Using PBE in CP2K, we calculated the density, mean nearest-neighbour distance and minimum direct gap of 18 crystals of space group Fm-3m, which the table below summarizes. The mean atomic mass is not a calculated result but follows directly from the chemical formula.

```
crystal    density (g/cm³)  mean nearest-neighbour distance (Å)  minimum direct gap (eV)  mean atomic mass (u)
RbK2SbCl6              2.1                                3.000                      3.2                  49.8
RbK2BiCl6              2.4                                3.047                      3.8                  58.5
Cs2TeCl6               3.2                                2.870                      2.8                  67.3
K3ScI6                 3.2                                3.237                      2.3                  92.4
Na3ScI6                3.4                                3.166                      2.1                  87.5
Cs3ScI6                3.6                                3.318                      2.4                 120.5
K2PtI6                 4.6                                3.018                      0.4                 115.0
Cs2HfI6                4.7                                3.169                      2.2                 134.0
K2NbSbO6               4.9                                2.179                      1.4                  38.9
NaLaTi2O6              4.9                                2.112                      1.7                  35.4
NaLaZr2O6              5.2                                2.241                      2.8                  44.0
Ca2LiReO6              5.3                                2.058                      1.8                  36.9
ScTaGe2O6              6.0                                2.148                      1.6                  46.7
Ba2ZrSnO6              6.4                                2.289                      3.5                  58.1
ScNbPb2O6              7.8                                2.189                      2.5                  64.8
MgMoPb2O6              8.0                                2.135                      1.8                  63.1
ZrHfPb2O6              8.9                                2.250                      2.4                  78.0
HfTiPb2O6              9.1                                2.171                      2.5                  73.7
```

The density spans from 2.1 g/cm³ for RbK2SbCl6 to 9.1 g/cm³ for HfTiPb2O6. A higher density is, in most cases, accompanied by a smaller mean nearest-neighbour distance. ZrHfPb2O6 departs from this trend. Its density is higher than that of NaLaTi2O6 (8.9 g/cm³ against 4.9 g/cm³), yet its mean nearest-neighbour distance is larger (2.250 Å against 2.112 Å). The mean density is 8.4 g/cm³ among the 4 crystals that contain lead and 4.3 g/cm³ among the rest.